mBJ calculations in VASP gave the band gap and effective hole mass listed here for 9 crystals that contain yttrium. These calculations used structures relaxed previously with PBE.

```
crystal	structure	band gap (eV)	hole mass (mₑ)
YF3	Fm-3m	6.797	3.323
Y2O3	P-3m1	5.494	1.196
YAgO2	R-3m	2.745	1.401
YAlN2	Ima2	2.671	2.485
YScN2	P3m1	2.217	0.537
Y2Sc2AlInN6	C2	2.028	0.655
YVSi2O8	I-4m2	1.479	3.237
YSc2GaN4	P4/mmm	1.256	0.423
YScN2	C2/m	1.030	0.409
```

The band gap ranged from 1.030 eV for YScN2 (C2/m) to 6.797 eV for YF3. In most pairs of crystals, the one with the larger band gap also had the larger effective hole mass. Against this tendency, Y2O3 had a larger band gap than YVSi2O8 (5.494 eV and 1.479 eV) but a smaller effective hole mass (1.196 mₑ and 3.237 mₑ). Averaged over the 5 crystals that contain nitrogen, the band gap was 1.840 eV. For the rest it was 4.129 eV.